# Calculated formation energy and effective electron mass of crystals that contain antimony

This table holds calculated formation energy and effective electron mass for 10 crystals that contain antimony. I ran the calculations in GPAW 26.7.0 at the PBEsol level.

| crystal | formation energy (eV/atom) | electron mass (mₑ) |
|---|---|---|
| TaNbVSbO10 (Pm) | −2.166 | 1.51 |
| LaZn2SbO6 (R-3) | −2.010 | 0.38 |
| TaBi2SbO8 (Cm) | −1.831 | 1.01 |
| AuW2SbO8 (P2) | −1.603 | 1.96 |
| KLi2Sb (Heusler) | −0.521 | 0.47 |
| Al8SbAs7 (Pm) | −0.377 | 0.15 |
| Al3SbAs2 (Imm2) | −0.312 | 0.32 |
| Al4Ga2Sb3As3 (Cm) | −0.233 | 0.07 |
| AlGaSbAs (Cm) | −0.229 | 0.04 |
| Al3GaIn2Sb2As4 (C2) | −0.224 | 0.04 |

The formation energy and the effective electron mass tend to move in opposite directions, with some exceptions. One deviation concerns AuW2SbO8 and LaZn2SbO6: with −1.603 eV/atom against −2.010 eV/atom, AuW2SbO8 has the higher formation energy, yet its effective electron mass, 1.96 mₑ, is larger than the 0.38 mₑ of LaZn2SbO6. The formation energy ranges from −2.166 eV/atom for TaNbVSbO10 to −0.224 eV/atom for Al3GaIn2Sb2As4. Averaged over the 4 crystals that contain oxygen, the formation energy is −1.902 eV/atom. For the rest it is −0.316 eV/atom.